The table below lists the density, formation energy and volume per atom of 14 crystals that contain aluminium, which I calculated with PBEsol in the unnamed plane-wave code. Unlike the other columns, the mean atomic mass follows directly from the formula.

| crystal | structure | density (g/cm³) | formation energy (eV/atom) | volume per atom (Å³) | mean atomic mass (u) |
|---|---|---|---|---|---|
| AlN | NiAs type | 4.0 | −1.2049 | 8.456 | 20.49 |
| Al4SeC2S | I-4 | 3.2 | −0.4924 | 15.784 | 30.37 |
| Al5CuO8 | Pmna | 4.2 | −2.6812 | 9.252 | 23.32 |
| Al4HgAs4Se | R3m | 4.8 | −0.3985 | 23.803 | 68.72 |
| TiAlAg2 | P4/mmm | 7.4 | −0.0634 | 16.214 | 72.65 |
| Al2InB3As6 | Cm | 4.8 | 0.0968 | 18.797 | 54.23 |
| Al3Te4 | Fd-3m | 5.1 | −0.3107 | 27.537 | 84.48 |
| Zr4Al2CN | P-3m1 | 5.6 | −0.9601 | 16.533 | 55.61 |
| AlInSe2 | Pmmm | 5.4 | −0.4955 | 22.936 | 74.94 |
| BaAl2B2O7 | R32 | 3.0 | −2.8684 | 14.824 | 27.08 |
| AlInSn4P2 | P-6m2 | 6.0 | 0.0339 | 23.346 | 84.82 |
| Al3SbAsP | Cm | 3.6 | −0.3490 | 23.878 | 51.43 |
| Al3Os2 | I4/mmm | 11.3 | −0.4586 | 13.619 | 92.28 |
| ScAlCuAgS4 | I-4 | 3.8 | −0.9704 | 20.372 | 46.45 |

I get the highest formation energy for Al2InB3As6, at 0.0968 eV/atom, and the lowest formation energy for BaAl2B2O7, at −2.8684 eV/atom. Sorting by mean atomic mass roughly sorts by formation energy too, since higher mean atomic masses tend to come with higher formation energies. One pair that does not fit is Al3Os2 (mean atomic mass 92.28 u, formation energy −0.4586 eV/atom) and Al2InB3As6 (mean atomic mass 54.23 u, formation energy 0.0968 eV/atom). The mean atomic mass of Al3Os2 is higher, and still its formation energy is lower. I split the table: the 3 crystals that contain indium average −0.1216 eV/atom in formation energy, the remaining ones −0.9780 eV/atom.